**Lattice parameter a and basal-plane Drude plasma energy for a set of crystals of space group P3m1 that contain carbon**

Using the unnamed code and r2SCAN, we calculated the lattice parameter a and basal-plane Drude plasma energy of 17 crystals of space group P3m1 that contain carbon, and the table that follows lists them for each crystal.

```
crystal,a (Å),basal-plane Drude plasma energy (eV)
NbWSiC,2.99,3.74
TaNbC,3.12,3.24
RuMoSiC,2.98,5.13
NbVCO,2.91,3.64
TaSi2C3,3.16,2.60
TiTaC,3.08,4.31
TiRuCN,2.89,4.58
HfTaNb2C2,3.16,3.36
Zr2Ta2CN,3.18,3.06
NbMoSiC,3.00,3.44
VMoC,2.97,4.95
AlWMoC,2.90,4.76
TaWC2,3.29,3.44
NbSi2C3,3.16,2.89
WMoSiC,2.98,3.39
WGeC2,3.18,3.85
NbVCN,2.94,4.46
```

Crystals with a higher basal-plane Drude plasma energy tend to have a smaller lattice parameter a. Not every pair follows the trend. Compare WGeC2 and WMoSiC: the basal-plane Drude plasma energy is 3.85 eV for WGeC2 and 3.39 eV for WMoSiC, while the lattice parameter a is 3.18 Å and 2.98 Å, so here the lattice parameter a is larger for the crystal whose basal-plane Drude plasma energy is higher.

Keep in mind that these calculations say nothing about whether every crystal here can be made, and some are known only on paper.